# Calculated formation energy and maximum atomic spin moment of crystals of space group R-3m that contain germanium

Here we compare 10 crystals of space group R-3m that contain germanium in terms of their formation energy and maximum atomic spin moment. The values were computed with PBE, using VASP 6.6.1.

```
crystal,formation energy (eV/atom),max. spin moment of an atom (μB)
Y4Ni9Ge5,-0.564,0.0
Mn4Ga3Co8Ge,-0.237,2.8
HfVGe2,-0.234,0.8
Cr3GeN,-0.230,1.2
ZnFe4Co8Ge3,-0.163,2.9
Fe6AgGe4,-0.019,2.1
MnFe10Cu4Ge5,0.052,2.6
Cr6AgGe4,0.107,0.0
Mn2CdFe4Ge,0.221,2.0
Rb4Co7Ge2,0.559,1.8
```

For the 4 crystals that contain iron, the maximum atomic spin moment averages 2.4 μB. The other crystals in the table average 1.1 μB. In this table, the maximum atomic spin moment and the formation energy show no clear relation to each other.